Here we look at 10 crystals of three elements. The table shows their effective electron mass, effective hole mass and band gap. We calculated these values with r2SCAN, using VASP. The crystal structures were relaxed before these calculations. This was done with another method, PBE. Note the mean atomic mass in the table. It depends only on the formula and is not a calculation result.

```
crystal   structure  electron mass (mₑ)  mean atomic mass (u)  hole mass (mₑ)  band gap (eV)
Cd5TeSe4      I-4m2               0.084                   101           0.230            0.8
Mn3CdSe4       P3m1               0.106                    74           0.302            0.8
Cd2TeS        P-4m2               0.105                    96           0.240            0.9
Cd7Se2S5        R3m               0.128                    79           0.405            1.0
K2AgBi         Cmcm               0.193                    99           1.358            1.1
Al4SbAs3      P-43m               0.181                    57           0.226            1.1
NaSbO2         C2/c               0.450                    44           1.083            1.8
Ba3SrO4       Pm-3m               0.485                    70           0.950            2.5
ScTaO4        I-4m2               0.523                    48           1.868            3.2
RbAlO2       Pna2_1               0.393                    36           1.957            4.4
```

The effective hole mass is largest for RbAlO2. Its value is 1.957 mₑ. The effective hole mass is smallest for Al4SbAs3. Its value is 0.226 mₑ. Now compare the band gap with the effective hole mass. Crystals with a larger band gap mostly have a larger effective hole mass as well. This is a tendency, not a strict rule.

Be careful with this trend. For Al4SbAs3, the band gap is 1.1 eV and the effective hole mass is 0.226 mₑ. For Mn3CdSe4, the band gap is 0.8 eV and the effective hole mass is 0.302 mₑ. Here the larger band gap comes with an effective hole mass that is smaller. Now split the table into two groups. 4 crystals contain oxygen. Their mean effective hole mass is 1.465 mₑ. The remaining crystals have a mean effective hole mass of 0.460 mₑ.